## Calculated minimum direct gaps of crystals that contain niobium

Calculations with G0W0@PBE in VASP gave the minimum direct gaps of 7 crystals that contain niobium, which are collected in this table. All crystals were taken in structures that had already been relaxed with PBE+D3(BJ). Unlike the other columns, the mean atomic mass followed directly from the chemical formula.

| crystal | mean atomic mass (u) | minimum direct gap (eV) |
|---|---|---|
| NbBiI8 (C2/m) | 131.71 | 1.0 |
| NbSe2Br2 (C2/m) | 82.13 | 1.5 |
| KNbSb2O6 (P4mm) | 47.15 | 2.0 |
| KNbCl6 (F-43m) | 43.09 | 4.2 |
| LiNbSb2O6 (P4mm) | 43.94 | 1.8 |
| ScNbP2Br2 (Pm) | 59.94 | 1.4 |
| ScNbP2I2 (Pm) | 75.60 | 1.4 |

In most cases, a higher mean atomic mass went with a smaller minimum direct gap. The tendency did not hold for NbSe2Br2 and ScNbP2Br2. NbSe2Br2 had a mean atomic mass of 82.13 u and a minimum direct gap of 1.5 eV, while ScNbP2Br2 had 59.94 u and 1.4 eV, so the higher mean atomic mass came with the larger minimum direct gap. The largest minimum direct gap in the table, 4.2 eV, was found for KNbCl6. The smallest, 1.0 eV, was found for NbBiI8.